## Calculated density of states near the Fermi level, Fermi velocity and maximum zone-centre phonon frequency without LO shift in crystals that contain carbon

Each row holds one of 9 crystals that contain carbon. The columns give density of states near the Fermi level, Fermi velocity and maximum zone-centre phonon frequency without LO shift. The values come from calculations with PBEsol in VASP.

\begin{tabular}{lrrrr}
\hline
crystal & structure & DOS within 0.2 eV of the Fermi level (states/eV per atom) & mean Fermi velocity (×10⁵ m/s) & max. phonon at Γ, no LO shift (cm⁻¹) \\
\hline
CeC & rock salt & 0.89 & 3.02 & 105 \\
GaAgC & half-Heusler & 0.18 & 6.31 & 154 \\
LaNbC2 & P4/mmm & 0.23 & 4.49 & 577 \\
TaMoC2 & P4/mmm & 0.45 & 7.01 & 612 \\
NbMoSiC & P3m1 & 0.70 & 2.75 & 636 \\
TaWC & P3m1 & 0.33 & 6.73 & 682 \\
TaVC2 & P4/mmm & 0.50 & 5.28 & 703 \\
CrWCN & P3m1 & 0.52 & 3.52 & 726 \\
VSiC2 & R3m & 0.52 & 2.65 & 770 \\
\hline
\end{tabular}

In most pairs of crystals, the one with the higher density of states near the Fermi level has the lower Fermi velocity. The tendency fails for CeC and VSiC2. The density of states near the Fermi level is 0.89 states/eV per atom for CeC and 0.52 states/eV per atom for VSiC2. The Fermi velocity is 3.02 ×10⁵ m/s for CeC and 2.65 ×10⁵ m/s for VSiC2, so that of CeC is higher. The density of states near the Fermi level ranges from 0.18 states/eV per atom for GaAgC to 0.89 states/eV per atom for CeC.